The following table contains calculated density and volume per atom for 10 crystals of two elements. The calculations were done with PBE in the unnamed plane-wave code.

\begin{tabular}{lrrr}
\hline
crystal & structure & density (g/cm³) & volume per atom (Å³) \\
\hline
MgSi & P4/mmm & 2.5 & 17.36 \\
WSi2 & I4/mmm & 9.7 & 13.67 \\
Ga3N2 & R-3m & 6.8 & 11.61 \\
Zn3H & C2/m & 6.5 & 12.56 \\
PtF2 & P4/mmm & 8.3 & 15.52 \\
ScBi & zinc blende & 5.5 & 38.26 \\
Hf2C & Pnnm & 12.4 & 16.47 \\
GaO3 & I4/mmm & 5.4 & 9.10 \\
Sn4As & Pm-3m & 5.9 & 30.86 \\
Ir2O & I4\_1/amd & 16.8 & 13.21 \\
\hline
\end{tabular}

The density and the volume per atom do not appear to be related in any clear way here. To convert, I divide the mean atomic mass, in u, by the volume per atom, in Å³, and multiply by 1.6605. The result is the density in g/cm³. The volume per atom ranges from 9.10 Å³ for GaO3 to 38.26 Å³ for ScBi.

PBE usually gives volumes slightly larger than measured, and so densities slightly too low.